The calculations cover 8 films that contain silicon. They were run with r2SCAN in VASP. The table collects the resulting electron affinity, ionisation energy and minimum direct gap. Structure relaxation was done separately, with PBEsol.

```
crystal	crystal structure	film	electron affinity (eV)	ionisation energy (eV)	minimum direct gap (eV)
SiO2(0001)	P3_121	7.3 Å	4.62	8.858	4.3
ZrSiO4(110)	F-43m	5.8 Å	3.90	5.530	1.6
SiC(110)	zinc blende	6.2 Å, H-capped	2.52	5.368	2.9
MgSiN2(100)	Pna2_1	13.2 Å	2.28	4.983	2.8
SiGeSn(100)	C2/m	6.2 Å, H-capped	3.57	4.841	1.3
Si3Sn(11-20)	R3m	8.1 Å, H-capped	3.43	4.811	1.4
SiGeSn2(11-20)	R3m	8.5 Å, H-capped	3.66	4.651	1.2
SiGe7(001)	C2/m	8.0 Å, H-capped	3.22	4.646	1.4
```

Crystals with a larger minimum direct gap mostly have a higher ionisation energy as well. This is a tendency, not a strict rule. One exception is SiGe7(001) against SiGeSn(100). SiGe7(001) has the larger minimum direct gap (1.4 eV against 1.3 eV). Yet its ionisation energy is lower: 4.646 eV against 4.841 eV. The mean minimum direct gap is 1.3 eV for the 3 crystals that contain germanium. It is 2.6 eV for the others. The range of the minimum direct gap runs from 1.2 eV for SiGeSn2(11-20) to 4.3 eV for SiO2(0001).